# Calculated change in volume per atom, substitution energy, density of states near the Fermi level and distance to the site's neighbours for copper-doped crystals

This table covers 14 copper-doped crystals. It shows change in volume per atom, substitution energy, density of states near the Fermi level and distance to the site's neighbours. These were computed with PBE, using VASP 6.6.1.

| crystal | crystal structure | defect | change in volume (%) | substitution energy (eV) | DOS within 0.4 eV of the Fermi level (states/eV per atom) | mean distance to neighbours (Å) |
|---|---|---|---|---|---|---|
| Li2FeCoP2 | P-4m2 | Cu-doped, cell of 24 atoms | -1.830 | 1.1 | 0.318 | 2.6926 |
| AgInTe2 | R3m | Cu-doped, cell of 28 atoms | -1.827 | 0.0 | 0.219 | 2.6061 |
| KAgMo2C2 | P-6m2 | Cu-doped, cell of 24 atoms | -1.292 | 0.2 | 0.660 | 3.0347 |
| GaCo | CsCl type | Cu-doped, cell of 32 atoms | -0.452 | 0.5 | 0.592 | 2.5236 |
| Mn2Ni3Pd3 | P-4m2 | Cu-doped, cell of 32 atoms | -0.334 | 0.6 | 0.985 | 2.6898 |
| Co2NiSiGe | P-6m2 | Cu-doped, +1.5% biaxial strain in the (0001) plane, cell of 30 atoms | -0.151 | 0.8 | 0.878 | 2.4495 |
| LaAl2Ru2B | P4/mmm | Cu-doped, cell of 24 atoms | -0.126 | 1.7 | 0.477 | 2.0945 |
| FeNiB | Amm2 | Cu-doped, cell of 24 atoms | 0.547 | 0.6 | 0.799 | 2.4961 |
| NiS | rock salt | Cu-doped, cell of 28 atoms | 0.625 | 0.1 | 0.650 | 2.4725 |
| CoNi3Si8 | P4/mmm | Cu-doped, cell of 48 atoms | 0.832 | 1.9 | 0.262 | 2.4004 |
| NiSbS | P2_13 | Cu-doped, cell of 24 atoms | 1.325 | 0.7 | 0.419 | 2.5531 |
| CoNi2RuSi8 | P2/m | Cu-doped, cell of 24 atoms | 1.366 | 1.5 | 0.277 | 2.4263 |
| CoP3 | Im-3 | Cu-doped, cell of 32 atoms | 1.596 | 2.8 | 0.208 | 2.3371 |
| CoTe2 | Pnnm | Cu-doped, cell of 24 atoms | 1.650 | 0.5 | 0.684 | 2.6961 |

There is a tendency here. A larger distance to the site's neighbours mostly means a lower substitution energy. Compare Cu-doped Li2FeCoP2 with Cu-doped NiS. Cu-doped Li2FeCoP2 has the larger distance to the site's neighbours: 2.6926 Å against 2.4725 Å. Its substitution energy is higher, though: 1.1 eV against 0.1 eV. Cu-doped KAgMo2C2 has the largest distance to the site's neighbours, at 3.0347 Å. Cu-doped LaAl2Ru2B has the smallest, at 2.0945 Å.